### Band gaps of crystals that contain silicon

The table lists the band gaps of 6 crystals that contain silicon, calculated with PBE0 in PySCF. The crystal structures were relaxed with LDA beforehand. Mean atomic masses come from the chemical formulas, not from the calculations.

```
crystal    structure  band gap (eV)  mean atomic mass (u)
SiC             Imm2          1.878                  20.0
SiC      zinc blende          3.016                  20.0
SiGe3         P6_3mc          1.586                  61.5
SiGe7           P3m1          1.324                  67.1
SiSn            Pmma          0.203                  73.4
SiSn        wurtzite          1.486                  73.4
```

Crystals with a higher mean atomic mass tend to have a smaller band gap, though not in every case. One exception is SiSn (wurtzite). It has a higher mean atomic mass than SiGe7, 73.4 u against 67.1 u, but a larger band gap, 1.486 eV against 1.324 eV. The band gap ranges from 0.203 eV for SiSn (Pmma) to 3.016 eV for SiC (zinc blende).